### Calculated maximum gap near the Fermi level, change in volume per atom and distance to the site's neighbours of point defects in crystals that contain gallium

The following table contains the maximum gap near the Fermi level, change in volume per atom and distance to the site's neighbours of 14 point defects in crystals that contain gallium. These values were obtained by calculation with PBE, run in VASP.

```
crystal     crystal structure                                           defect  max. gap near the Fermi level (eV)  change in volume (%)  mean distance to neighbours (Å)
AlGaO3                    R3c                       Mg-doped, cell of 40 atoms                                3.79                  0.36                           2.0831
Al2GaN3                P6_3mc                                          5.56% C                                2.59                  0.74                           1.9641
ZnGa2O4                spinel                        F-doped, cell of 28 atoms                                1.93                  2.84                           2.2188
Ga2CdSe4                  I-4  25% Si, −0.5% biaxial strain in the (001) plane                                1.26                  1.25                           2.3406
AlGa2InO6                  R3                       Pb-doped, cell of 40 atoms                                1.19                  1.39                           2.3422
GaAl3As4                P-4m2                       Sn-doped, cell of 32 atoms                                0.98                  2.19                           2.6965
GaP               zinc blende                                         12.5% Ge                                0.83                  1.86                           2.4276
ScGaCu2O4               P-3m1                       Cd-doped, cell of 32 atoms                                0.79                  1.60                           2.2599
Al7GaAs4P4               Pmm2                                           25% Ge                                0.64                  0.56                           2.4906
LiGaS2                    R3m                                         12.5% Br                                0.51                  7.97                           2.7515
Ga2AsP                    R3m                       Pb-doped, cell of 28 atoms                                0.33                  3.64                           2.7188
Ga3In2P5                   Cm                                         16.7% Pb                                0.33                  5.00                           2.7095
GaB4P5                     Cm                       Si-doped, cell of 30 atoms                                0.28                  0.09                           2.0637
Al2Ga2P3N                  C2                       Si-doped, cell of 32 atoms                                0.21                  4.56                           2.3762
```

- On the whole, where the distance to the site's neighbours was larger, the change in volume per atom was larger too.
- Compared with F-doped ZnGa2O4, Al7GaAs4P4 with 25% Ge had a larger distance to the site's neighbours, 2.4906 Å against 2.2188 Å, and yet a smaller change in volume per atom, 0.56 % against 2.84 %, contrary to the tendency.
- The largest change in volume per atom in the table was that of LiGaS2 with 12.5% Br (7.97 %), and the smallest was that of Si-doped GaB4P5 (0.09 %).